# Table of volumes per atom: crystals that contain oxygen

Below are calculated values of the volumes per atom for 11 crystals that contain oxygen. The method throughout was vdW-DF, run in VASP. The mean atomic mass is not a calculated result. It follows directly from the formula.

```
crystal  structure  volume per atom (Å³)  mean atomic mass (u)
Sr3SnO       Pm-3m                 28.58                  79.5
Ca3PbO       Pm-3m                 23.78                  68.7
CdO      rock salt                 14.21                  64.2
BaO2        I4/mmm                 18.11                  56.4
Cu2O         Pn-3m                 14.06                  47.7
NiO      rock salt                  9.82                  37.3
TiO        WC type                 10.12                  31.9
TiO2      P4_2/mnm                 10.95                  26.6
Al2O3         R-3c                  8.91                  20.4
MgO2          Pa-3                  9.97                  18.8
BPO4           I-4                 10.88                  17.6
```

The largest volume per atom in the table belongs to Sr3SnO (28.58 Å³), and the smallest to Al2O3 (8.91 Å³). Where the volume per atom is larger, the mean atomic mass is mostly higher as well, though not in every case. It does not hold for BPO4 against NiO: volume per atom 10.88 Å³ against 9.82 Å³, but mean atomic mass 17.6 u against 37.3 u, so the mean atomic mass of BPO4 is lower.